**Point defects in crystals that contain gallium, with calculated maximum shift of a host atom, defect formation energy and outward shift of the neighbours**

The table below gives maximum shift of a host atom, defect formation energy and outward shift of the neighbours for 16 point defects in crystals that contain gallium, calculated with LDA using the unnamed code.

| crystal | crystal structure | defect | max. shift of a host atom (Å) | defect formation energy (eV) | mean outward shift of neighbours (Å) |
|---|---|---|---|---|---|
| GaCuGe2O6 | R3 | Ge vacancy (site 1 of 2), cell of 39 atoms | 0.75 | 2.782 | 0.112 |
| Al2Ga4PN5 | P3m1 | Al vacancy (next to 1 N), cell of 35 atoms | 0.69 | 0.220 | 0.076 |
| Al3GaIn2As6 | C2/m | Al vacancy (site 2 of 2), cell of 35 atoms | 0.66 | 1.401 | -0.104 |
| Ga2BP3 | Cc | P vacancy (site 1 of 3), cell of 35 atoms | 0.56 | 2.974 | 0.400 |
| AlGaInAs3 | Cm | As vacancy (next to 2 Al and 2 In), cell of 35 atoms | 0.55 | 2.729 | -0.249 |
| GaAgO2 | P3m1 | Ga-on-Ag antisite, cell of 36 atoms | 0.53 | -3.104 | -0.308 |
| Ga2BiAs | R3m | Ga vacancy (next to 1 As and 3 Bi), cell of 27 atoms | 0.46 | 0.589 | -0.415 |
| GaInSbAs | R3m | Sb-on-Ga antisite, cell of 52 atoms | 0.33 | 1.123 | 0.228 |
| Ga5AsP2N2 | R3m | P vacancy (site 2 of 2), cell of 39 atoms | 0.27 | 2.531 | -0.186 |
| Ga2AsP | R3m | As vacancy (site 1 of 2), cell of 31 atoms | 0.21 | 3.025 | -0.162 |
| Ga2In3As2P3 | Imm2 | Ga vacancy (next to 4 P), cell of 29 atoms | 0.20 | 4.189 | -0.145 |
| Ga4PN3 | P-43m | P vacancy, cell of 63 atoms | 0.20 | 1.558 | -0.198 |
| Al3Ga3Sb5As | Cm | As-on-Sb antisite (site 3 of 5), cell of 24 atoms | 0.15 | -0.477 | -0.126 |
| AlGaBiAs | R3m | Ga-on-As antisite, cell of 28 atoms | 0.11 | 1.124 | -0.061 |
| Al5GaAs3P2N | Cm | P-on-As antisite (site 2 of 3), cell of 36 atoms | 0.07 | -0.303 | -0.058 |
| AlGaO3 | R3c | Ga-on-Al antisite, cell of 40 atoms | 0.06 | 3.180 | 0.049 |

In this table the outward shift of the neighbours and the maximum shift of a host atom show no clear relation. The largest maximum shift of a host atom here is that of the Ge vacancy in GaCuGe2O6, 0.75 Å, and the smallest is that of the Ga-on-Al antisite in AlGaO3, 0.06 Å.

Keep in mind that the defects are neutral and that their energies refer to exchange of atoms with the pure elements.